The 8 sheets that contain tungsten in the table were treated with PBE0@PBE in GPAW 26.7.0, and their band gap and ionisation energy are given as calculated. Structural relaxation preceded these calculations and used rev-vdW-DF2.

```
crystal            form  band gap (eV)  ionisation energy (eV)
WMoS4      single layer            3.0                     6.4
WS2            2 layers            2.6                     5.9
WO2            2 layers            2.6                     6.9
WSe2           2 layers            2.5                     5.6
W2SeS3         2 layers            2.5                     5.5
WMoTe2Se2  single layer            2.4                     5.4
WMoTe4     single layer            2.3                     5.3
WTe2           3 layers            2.0                     5.1
```

Ordered by ionisation energy, the crystals fall roughly into the same order of band gap. Compared with WMoS4, WO2 has a higher ionisation energy (6.9 eV against 6.4 eV) but a smaller band gap (2.6 eV against 3.0 eV), contrary to the trend.